For 11 crystals that contain phosphorus, bulk modulus, elastic constant C33 and density were computed at the vdW-DF-cx level with SIESTA 5.4.2, as listed below.

```
crystal     structure  bulk modulus (GPa)  C33 (GPa)  density (g/cm³)
Mg2PI             R3m               26.93       35.3            2.808
Mg2PBr            R3m               29.34       34.2            2.372
Mg2PCl            R3m               30.49       28.5            1.851
Hg2PI             R3m               34.21       48.0            7.389
In2SbP          P-4m2               50.23       71.4            5.179
InP          wurtzite               62.60      123.8            4.620
Al3CuP2Se2      P-4m2               75.76      103.1            3.513
YPbPS          P4/mmm               76.18      173.3            6.181
Ni2PI           P-6m2               98.93      135.5            6.807
Al2PN             R3m              108.26      256.5            2.681
Ta2VP3            P-6              156.23      278.2            8.302
```

Crystals with a higher elastic constant C33 mostly have a higher bulk modulus as well. Counterexample: Mg2PI, elastic constant C33 35.3 GPa, bulk modulus 26.93 GPa, against Mg2PCl, elastic constant C33 28.5 GPa, bulk modulus 30.49 GPa. The elastic constant C33 is higher for Mg2PI, the bulk modulus lower. For the remaining entries the mean elastic constant C33 is 148.7 GPa, against 32.7 GPa for the 3 that contain magnesium.